We used GPAW 26.7.0 with PBE0@PBE to calculate the minimum direct gap and electron affinity of 11 films that contain indium, and the table summarizes what came out. The crystal structures had been relaxed beforehand with PBE.

| crystal | crystal structure | film | minimum direct gap (eV) | electron affinity (eV) |
|---|---|---|---|---|
| GaIn2N3(100) | Cmc2_1 | 5.2 Å | 1.80 | 4.3 |
| GaInN2(110) | I-42d | 5.1 Å | 2.25 | 4.3 |
| GaInP2(11-20) | R3m | 6.1 Å | 2.10 | 4.2 |
| AlGaIn2N4(11-20) | P3m1 | 5.1 Å | 2.30 | 4.1 |
| InAs(110) | – | 13 Å, As at the surface | 1.47 | 4.1 |
| InAlN2(010) | Pmc2_1 | 17.4 Å | 2.79 | 3.7 |
| Al3In2N5(11-20) | – | 8 Å, In at the surface | 2.68 | 3.6 |
| Al2InN3(11-20) | P3m1 | 9.8 Å | 2.85 | 3.5 |
| AlGaInP3(010) | Cm | 8.0 Å | 3.00 | 3.4 |
| NbInO4(001) | P2/c | 7.8 Å | 5.03 | 3.2 |
| GaInAsP(11-20) | P3m1 | 4.1 Å | 3.28 | 3.1 |

As a rule, though not in every case, the crystals with a larger electron affinity are those with a smaller minimum direct gap. A counterexample is GaInN2(110), whose electron affinity (4.3 eV) is larger than that of InAs(110) (4.1 eV) but whose minimum direct gap (2.25 eV) is larger than the value for InAs(110) (1.47 eV). The minimum direct gap is largest for NbInO4(001) (5.03 eV) and smallest for InAs(110) (1.47 eV).